## Comparison of band gap, energy above the bulk and electron affinity across single layers

The following values of band gap, energy above the bulk and electron affinity were computed for 7 single layers. All calculations were performed with rVV10 in the unnamed code.

| crystal | band gap (eV) | energy above the bulk (J/m²) | electron affinity (eV) |
|---|---|---|---|
| Nb2S5 | 0.863 | 0.277 | 5.801 |
| Al2Se5 | 1.429 | 0.330 | 4.128 |
| Al2Ge2Se5 | 0.225 | 0.343 | 5.258 |
| GeSbTe3 | 0.637 | 0.395 | 4.507 |
| BiSb5Te6Se3 | 0.647 | 0.410 | 4.611 |
| MoTe2 | 1.032 | 0.457 | 3.981 |
| MgH2O2 | 3.324 | 0.541 | 1.357 |

At one end of the range lies Nb2S5, whose electron affinity of 5.801 eV is the largest in the table. At the other end lies MgH2O2, with 1.357 eV. The energy above the bulk and the electron affinity are seen to move in opposite directions in most cases, so that crystals with a higher energy above the bulk tend to show a smaller electron affinity. An exception to this is found in BiSb5Te6Se3 and Al2Se5. The energy above the bulk of BiSb5Te6Se3 is higher (0.410 J/m² against 0.330 J/m²), yet its electron affinity is larger, at 4.611 eV compared with 4.128 eV.